# Calculated band gap, density and mean nearest-neighbour distance of crystals of space group C2/c

The band gap, density and mean nearest-neighbour distance of 14 crystals of space group C2/c were calculated with LDA. The program was CP2K. The results are in the table.

| crystal | band gap (eV) | density (g/cm³) | mean nearest-neighbour distance (Å) |
|---|---|---|---|
| Na3Bi2 | 0.000 | 5.697 | 3.1179 |
| Sb2Te3 | 0.000 | 6.596 | 2.8917 |
| SnPb2TeS2 | 0.000 | 7.559 | 2.8794 |
| TiSiGe | 0.000 | 5.739 | 2.5384 |
| SiGe | 0.000 | 4.450 | 2.3585 |
| Ni5Ge3 | 0.000 | 9.154 | 2.3304 |
| Na3BS3 | 2.321 | 2.167 | 2.2258 |
| NiP2 | 0.229 | 4.822 | 2.1601 |
| ZrTi2N3 | 0.000 | 6.359 | 2.1033 |
| SnO2 | 1.307 | 5.351 | 1.9361 |
| Sc2Ge2O7 | 4.579 | 4.405 | 1.7841 |
| SiC | 0.000 | 3.326 | 1.7589 |
| CaTiSiO5 | 3.061 | 3.663 | 1.7583 |
| CO2 | 6.963 | 3.275 | 1.3665 |

Sort the crystals by mean nearest-neighbour distance. The band gap then mostly falls. So a larger mean nearest-neighbour distance tends to mean a smaller band gap. Na3BS3 has a larger mean nearest-neighbour distance than SiC (2.2258 Å against 1.7589 Å). Yet its band gap is larger: 2.321 eV against 0.000 eV.